A comparison of maximum zone-centre phonon frequency without LO shift and mean nearest-neighbour distance across crystals of three elements

The following table lists 15 crystals of three elements together with their maximum zone-centre phonon frequency without LO shift and mean nearest-neighbour distance, values that were obtained from PET-MAD-S 1.6 calculations carried out in UPET 0.3.1.

| crystal | structure | max. phonon at Γ, no LO shift (cm⁻¹) | mean nearest-neighbour distance (Å) |
|---|---|---|---|
| ZrRuTe | half-Heusler | 210.7 | 2.727 |
| Ga5InSb6 | Cm | 217.3 | 2.669 |
| Ca2SeS | P-6m2 | 230.4 | 2.837 |
| Al3InAs4 | P-43m | 360.9 | 2.489 |
| Al4CuW | I4/mmm | 378.2 | 2.582 |
| Li2CuP | Heusler | 423.8 | 2.509 |
| Hg2NF | R3m | 440.0 | 2.243 |
| Cs2HBr | P4/mmm | 469.0 | 3.521 |
| Al3Ga2P5 | I-4m2 | 481.7 | 2.366 |
| NbAlRu | Amm2 | 504.1 | 2.632 |
| SiPbP2 | P3m1 | 505.8 | 2.360 |
| YIn5N6 | P31m | 567.4 | 2.171 |
| Hf5SiN8 | I-4 | 806.5 | 1.933 |
| TiWO5 | Amm2 | 872.1 | 1.870 |
| WMoO6 | P42_12 | 1028.6 | 1.803 |

On the whole, crystals with a higher maximum zone-centre phonon frequency without LO shift tend to have a smaller mean nearest-neighbour distance, although the tendency is not without exceptions. Cs2HBr runs against this tendency: its maximum zone-centre phonon frequency without LO shift of 469.0 cm⁻¹ is higher than that of Al3InAs4 (360.9 cm⁻¹), yet its mean nearest-neighbour distance, 3.521 Å, is larger than the 2.489 Å found for Al3InAs4.